**Survey of Debye temperature and formation energy across crystals of space group Cm**

The following 14 crystals of space group Cm were calculated with MACE-MPA-0. The program was MACE. The table shows their Debye temperature and formation energy.

| crystal | elastic Debye temperature (K) | formation energy (eV/atom) |
|---|---|---|
| GeSn3Pb4 | 105.63 | 0.194 |
| AlIn5As6 | 227.91 | −0.274 |
| MnZnCd2S4 | 241.86 | −0.657 |
| Al3B3Bi2SbAs3 | 276.18 | 0.148 |
| KZrTiBiO6 | 320.79 | −2.608 |
| BaSrAl7Ga | 334.74 | −0.273 |
| ZrHfNb2O8 | 339.92 | −3.060 |
| LaLu3Y2O9 | 372.38 | −3.684 |
| GaIn2N3 | 419.11 | −0.106 |
| Al2GaAsP2 | 420.80 | −0.520 |
| In2SiGeO7 | 450.42 | −2.097 |
| Sc2SiSnO7 | 478.13 | −2.925 |
| SiGeSN2 | 514.61 | −0.517 |
| Si5GeSnC5 | 604.94 | 0.210 |

For these crystals, the Debye temperature and the formation energy appear to be unrelated. The 5 crystals that contain oxygen have a mean formation energy of −2.875 eV/atom. For the others, the mean is −0.199 eV/atom.